Crystals of three elements: densities of states at the Fermi level

For 7 crystals of three elements we have calculated the densities of states at the Fermi level with PBE, and the runs were done in ABINIT. The results are tabulated below. No calculation was needed for the mean atomic mass, which is fixed by the formula.

```
crystal,mean atomic mass (u),DOS at the Fermi level (states/eV per atom)
RuMoSi (P-62m),75.03,1.2
RuWSi (P-62m),104.33,1.1
CrWSb2 (P-3m1),119.84,0.7
ZrSnH4 (R-3m),35.66,0.3
ZrHfH4 (C2/m),45.62,0.2
Ga2PN (P3m1),46.11,0.1
Al2PN (P-4m2),24.74,0.1
```

Taken across the table, the crystals with the higher density of states at the Fermi level mostly show the higher mean atomic mass too. Compare RuMoSi and CrWSb2. Although RuMoSi has the higher density of states at the Fermi level (1.2 states/eV per atom, with 0.7 states/eV per atom for CrWSb2), its mean atomic mass is lower, at 75.03 u against 119.84 u. A further case: ZrSnH4 has a higher density of states at the Fermi level than Ga2PN (0.3 states/eV per atom as opposed to 0.1 states/eV per atom), and yet the mean atomic mass of ZrSnH4, 35.66 u, is lower than that of Ga2PN, 46.11 u.